# Computed elastic constant C44 and longitudinal speed of sound for a set of crystals of three elements

What follows is a table of elastic constant C44 and longitudinal speed of sound for 13 crystals of three elements, computed with SevenNet at the SevenNet-l3i5 level.

\begin{tabular}{lrrr}
\hline
crystal & structure & C44 (GPa) & longitudinal speed of sound (km/s) \\
\hline
Ba3PbO & Pm-3m & 16.9 & 3.09 \\
In2SbAs & P3m1 & 14.4 & 3.42 \\
LiBiO2 & R-3m & 19.8 & 3.62 \\
HfNiGe & half-Heusler & 32.3 & 4.29 \\
Al2CuSe4 & spinel & 30.8 & 4.48 \\
BaPd4O8 & R-3m & 16.4 & 4.51 \\
Ga6As5P & P3m1 & 27.5 & 4.59 \\
AlGa2As3 & I-4m2 & 37.5 & 4.71 \\
Sr4CaO5 & I4/m & 53.7 & 5.90 \\
LiTi2O3 & P-3m1 & 47.6 & 6.71 \\
Nb4VN5 & I4/m & 46.5 & 7.18 \\
Al5AsP4 & R3m & 34.0 & 7.21 \\
Sc2InN3 & P-3m1 & 83.3 & 7.41 \\
\hline
\end{tabular}

Looking at the elastic constant C44 and the longitudinal speed of sound side by side, the two tend to increase together: a higher elastic constant C44 mostly comes with a higher longitudinal speed of sound. Set against Al5AsP4, Sr4CaO5 breaks the pattern: with 53.7 GPa its elastic constant C44 is higher than the 34.0 GPa of Al5AsP4, but with 5.90 km/s its longitudinal speed of sound is lower than the 7.21 km/s of Al5AsP4.

The crystals LiBiO2 and BaPd4O8 likewise depart from the tendency. Although LiBiO2 has the higher elastic constant C44 of the two, 19.8 GPa against 16.4 GPa for BaPd4O8, it shows the lower longitudinal speed of sound, 3.62 km/s against 4.51 km/s. Of all entries, Sc2InN3 has the highest longitudinal speed of sound, at 7.41 km/s, while Ba3PbO has the lowest longitudinal speed of sound, at 3.09 km/s.